## Crystals of space group I4_1/amd: mean nearest-neighbour distance, basal-plane Drude plasma energy and product of resistivity and mean free path

I ran PBEsol calculations in the unnamed code for 7 crystals of space group I4_1/amd. The table gives their mean nearest-neighbour distance, basal-plane Drude plasma energy and product of resistivity and mean free path.

```
crystal  mean nearest-neighbour distance (Å)  basal-plane Drude plasma energy (eV)  resistivity × mean free path (×10⁻¹⁶ Ω m²)
AgPt                                  2.7901                                  4.29                                        13.7
LaGa2                                 2.7484                                  3.85                                        15.6
Al                                    2.7100                                 12.14                                         4.8
AlPt                                  2.6068                                  6.58                                        14.2
CaSi2                                 2.5467                                  4.41                                        21.7
Sc2C                                  2.2515                                  1.91                                        25.3
Sc2O                                  2.1807                                  2.66                                        17.7
```

The mean nearest-neighbour distance of AgPt is the largest here, 2.7901 Å. The mean nearest-neighbour distance of Sc2O is the smallest, 2.1807 Å. Crystals with a larger product of resistivity and mean free path mostly have a smaller mean nearest-neighbour distance. It is a tendency, not a strict rule. AgPt and Al go against this. AgPt has the larger product of resistivity and mean free path, 13.7 ×10⁻¹⁶ Ω m² against 4.8 ×10⁻¹⁶ Ω m². Yet its mean nearest-neighbour distance is larger, 2.7901 Å against 2.7100 Å.